The table below lists the shear modulus, density, minimum optical phonon frequency and volume per atom of 15 crystals of space group Pm that contain germanium, all calculated with SevenNet-0 in SevenNet.

| crystal | shear modulus (GPa) | density (g/cm³) | min. optical phonon at Γ (cm⁻¹) | volume per atom (Å³) |
|---|---|---|---|---|
| Pt4Si3Ge3 | 18.53 | 10.37 | 31 | 17.33 |
| Ni2Pt2SiGe3 | 21.62 | 10.49 | 37 | 14.90 |
| Ni2Pd2SiGe3 | 26.63 | 8.13 | 67 | 14.71 |
| Ni3PdGe4 | 27.67 | 8.27 | 64 | 14.38 |
| Ni8SiGe7 | 31.35 | 7.76 | 53 | 13.45 |
| PdRu3SiGe3 | 35.33 | 8.94 | 53 | 15.21 |
| Hf5GeN8 | 43.06 | 8.34 | 71 | 15.32 |
| Hf2GeN4 | 43.12 | 7.72 | 60 | 14.92 |
| Co2Ni2Si3Ge | 44.12 | 6.61 | 117 | 12.32 |
| CoPdSiGe | 44.38 | 7.93 | 88 | 13.94 |
| Co3PdSiGe | 44.40 | 8.69 | 74 | 12.23 |
| TiTaSiGe | 46.35 | 8.70 | 74 | 15.73 |
| Co3RuSiGe | 47.04 | 8.73 | 64 | 12.00 |
| V2W2Si5Ge3 | 67.74 | 8.22 | 72 | 13.93 |
| HfSi2GeO8 | 129.83 | 6.31 | 111 | 9.54 |

Most of the time, the crystals whose minimum optical phonon frequency is higher are also the ones whose shear modulus is higher. One case that goes against this is Co2Ni2Si3Ge compared with V2W2Si5Ge3. With a minimum optical phonon frequency of 117 cm⁻¹ against 72 cm⁻¹, Co2Ni2Si3Ge has the higher minimum optical phonon frequency, but its shear modulus of 44.12 GPa is lower than the 67.74 GPa of V2W2Si5Ge3. The shear modulus ranges from 18.53 GPa for Pt4Si3Ge3 up to 129.83 GPa for HfSi2GeO8. Keep in mind that these calculations cannot show whether every one of these crystals can be made. Some are only known on paper.